# Table of lattice parameter b, formation energy and density of states near the Fermi level for crystals of space group Pm that contain germanium

I ran r2SCAN calculations in the unnamed code on 11 crystals of space group Pm that contain germanium to get their lattice parameter b, formation energy and density of states near the Fermi level. The table gives the results. The column with mean atomic mass is taken from the formula, not from any calculation.

| crystal | mean atomic mass (u) | b (Å) | formation energy (eV/atom) | DOS within 0.2 eV of the Fermi level (states/eV per atom) |
|---|---|---|---|---|
| Nb3Pt3Si2GeSn | 111 | 3.92 | −0.45 | 0.385 |
| PdPt3SiGe3 | 117 | 3.65 | −0.51 | 0.247 |
| NiPt3SiGe3 | 111 | 3.62 | −0.47 | 0.281 |
| Nb3Co3Si2GeSn | 70 | 3.60 | −0.23 | 0.774 |
| Ni3PtSiGe3 | 77 | 3.48 | −0.36 | 0.313 |
| PdIr3Si2Ge2 | 111 | 3.48 | −0.55 | 0.249 |
| Ni2PdIrSi2Ge2 | 77 | 3.47 | −0.43 | 0.290 |
| Ni3PtSi3Ge | 66 | 3.45 | −0.46 | 0.303 |
| Ni4SiGe3 | 60 | 3.40 | −0.31 | 0.265 |
| CoNi3SiGe3 | 60 | 3.37 | −0.28 | 0.304 |
| Co3PdSi2Ge2 | 61 | 3.22 | −0.28 | 0.316 |

Of all entries, Nb3Pt3Si2GeSn comes out with the largest lattice parameter b (3.92 Å), while Co3PdSi2Ge2 has the smallest (3.22 Å). As a rule, a larger lattice parameter b goes with a higher mean atomic mass in this table. Nb3Co3Si2GeSn does not fit this: its lattice parameter b is larger than that of Ni3PtSiGe3 (3.60 Å against 3.48 Å), yet its mean atomic mass is lower (70 u against 77 u). For the 5 entries that contain platinum, the mean lattice parameter b comes to 3.62 Å, compared with 3.42 Å for all others. NiPt3SiGe3 and Nb3Co3Si2GeSn have nearly the same lattice parameter b (3.62 Å and 3.60 Å), but clearly different values of mean atomic mass: 111 u and 70 u.